**Change in volume per atom and distance to the site's neighbours calculated for point defects in crystals that contain nitrogen**

The following table reports calculated change in volume per atom and distance to the site's neighbours for 8 point defects in crystals that contain nitrogen, obtained with SevenNet-l3i5 in SevenNet.

| crystal | crystal structure | defect | change in volume (%) | mean distance to neighbours (Å) |
|---|---|---|---|---|
| Ti2N | rutile | 12.5% V | −1.806 | 2.029 |
| NbN | NiAs type | O-doped, cell of 36 atoms | 0.052 | 2.286 |
| AlIn3N4 | P-43m | Ge-doped, cell of 32 atoms | 0.593 | 1.921 |
| Al3InN4 | Pm | 12.5% C | 0.994 | 1.997 |
| ZrHf5N6 | P2/m | 16.7% C | 1.282 | 2.272 |
| SiGeN2O | Cm | Cl-doped, cell of 30 atoms | 1.959 | 2.310 |
| TaMoN | P4/nmm | 6.25% As | 2.136 | 2.418 |
| ZrHf6N7 | C2/m | 7.14% Cl | 2.992 | 2.497 |

In general, the change in volume per atom increases with the distance to the site's neighbours, so that a larger distance to the site's neighbours mostly goes along with a larger change in volume per atom. Comparing Ti2N with 12.5% V and Ge-doped AlIn3N4 shows a deviation from this behaviour, since Ti2N with 12.5% V combines a larger distance to the site's neighbours (2.029 Å against 1.921 Å) with a change in volume per atom that is smaller (−1.806 % against 0.593 %). Values of the change in volume per atom span the interval between −1.806 %, found for Ti2N with 12.5% V, and 2.992 %, found for ZrHf6N7 with 7.14% Cl.